**Values of band gap, maximum zone-centre phonon frequency without LO shift, minimum optical phonon frequency and lattice parameter a for crystals of space group Cmmm that contain carbon**

Calculations with r2SCAN, performed in the unnamed code, provide the band gap, maximum zone-centre phonon frequency without LO shift, minimum optical phonon frequency and lattice parameter a of the 7 crystals of space group Cmmm that contain carbon shown below.

```
crystal   band gap (eV)  max. phonon at Γ, no LO shift (cm⁻¹)  min. optical phonon at Γ (cm⁻¹)  a (Å)
MgBeC4              2.4                                  2013                          -381.79   4.72
CaMgC4              2.3                                  1988                          -139.28   5.53
SrMgC4              2.3                                  1970                          -164.12   5.59
BaMgC4              2.2                                  1937                          -239.13   5.70
Si2SnCO8            2.6                                   973                          -544.88   6.03
Ta3VC4              0.0                                   746                           -27.14   6.21
Ta3NbC4             0.0                                   671                            73.69   6.32
```

As a rule, though with some exceptions, the minimum optical phonon frequency is lower for crystals whose band gap is larger. Compared with BaMgC4, CaMgC4 has a larger band gap (2.3 eV versus 2.2 eV) but a higher minimum optical phonon frequency (-139.28 cm⁻¹ versus -239.13 cm⁻¹), contrary to the general pattern. The 4 crystals that contain magnesium have a mean band gap of 2.3 eV, compared with 0.9 eV for the rest. The phonon table reports imaginary frequencies as negative values, and any such value indicates that the structure is not stable in this form.